# Calculated mean nearest-neighbour distance, band gap and surface energy of films that contain tellurium

This table records the mean nearest-neighbour distance, band gap and surface energy calculated for 10 films that contain tellurium. VASP was used with r2SCAN throughout.

```
crystal	crystal structure	film	mean nearest-neighbour distance (Å)	band gap (eV)	surface energy (J/m²)
CdHg2Te3(11-20)	P3m1	6.9 Å	2.7944	1.2	0.207
SnPb4Te3S2(11-20)	R-3m	6.6 Å	2.8751	0.0	0.452
BaTeO3(001)	P2_1/m	6.8 Å	2.0460	4.1	0.191
Al2GaInTe3Se(010)	Immm	14.6 Å	2.8298	0.0	0.277
Ge4SnTe4Se(11-20)	R3m	6.3 Å	2.6496	0.8	0.371
Ge2TeSe(010)	Cm	8.1 Å	2.5891	1.0	0.278
AuTeI(001)	P2_1/c	10.7 Å	2.6387	1.3	0.182
TeO2(101)	P4_12_12	12.2 Å	1.8848	3.0	0.367
Sn3TeSe2(100)	Immm	8.7 Å	2.8139	0.6	0.152
TaTe4(110)	P4/mcc	18.4 Å	2.8552	0.0	0.208
```

In most cases, a larger mean nearest-neighbour distance went with a smaller band gap. CdHg2Te3(11-20) and Ge4SnTe4Se(11-20) went against this. With a mean nearest-neighbour distance of 2.7944 Å, CdHg2Te3(11-20) exceeded Ge4SnTe4Se(11-20), at 2.6496 Å, yet the band gap of CdHg2Te3(11-20) was 1.2 eV and thus larger than the 0.8 eV of Ge4SnTe4Se(11-20). The largest mean nearest-neighbour distance in the table, 2.8751 Å, was found for SnPb4Te3S2(11-20). The smallest, 1.8848 Å, was found for TeO2(101).